The following table reports calculated change in volume per atom, distance to the site's neighbours and substitution energy for 9 hafnium-doped crystals that contain carbon, obtained with PET-OMat-S in UPET.

\begin{tabular}{lrrrrr}
\hline
crystal & crystal structure & defect & change in volume (\%) & mean distance to neighbours (Å) & substitution energy (eV) \\
\hline
Zr3CN & R-3 & Hf-doped, cell of 30 atoms & -0.220 & 2.287 & -0.014 \\
Ta2Nb4C3 & Cm & Hf-doped, cell of 27 atoms & 0.798 & 2.240 & 0.002 \\
Zr4WC5 & R-3m & Hf-doped, cell of 40 atoms & -0.029 & 2.308 & -0.170 \\
TiSi3C4 & P-4m2 & Hf-doped, cell of 32 atoms & 1.333 & 2.127 & 0.220 \\
TiWC & P3m1 & Hf-doped, cell of 27 atoms & 1.410 & 2.190 & 0.323 \\
TaNbC2 & P4/mmm & Hf-doped, cell of 32 atoms & 0.514 & 2.255 & -1.150 \\
VGaC2 & R3m & Hf-doped, cell of 28 atoms & 2.323 & 2.163 & -0.573 \\
TiC & rock salt & Hf-doped, cell of 32 atoms & 1.601 & 2.229 & 0.136 \\
TiTaC2 & Pmmn & Hf-doped, cell of 32 atoms & 1.316 & 2.248 & 0.010 \\
\hline
\end{tabular}

The largest distance to the site's neighbours in the table belongs to Hf-doped Zr4WC5 (2.308 Å) and the smallest distance to the site's neighbours to Hf-doped TiSi3C4 (2.127 Å). For the majority of entries, a crystal whose distance to the site's neighbours is larger than that of another has a smaller change in volume per atom. Comparing Hf-doped TiC and Hf-doped TiSi3C4 shows a deviation from this behaviour, since Hf-doped TiC combines a larger distance to the site's neighbours (2.229 Å against 2.127 Å) with a change in volume per atom that is larger (1.601 % against 1.333 %). Averaged over the 4 crystals that contain titanium, the distance to the site's neighbours is 2.199 Å, against 2.251 Å for the others. The defects are neutral, and their energies refer to atoms exchanged with the pure elements.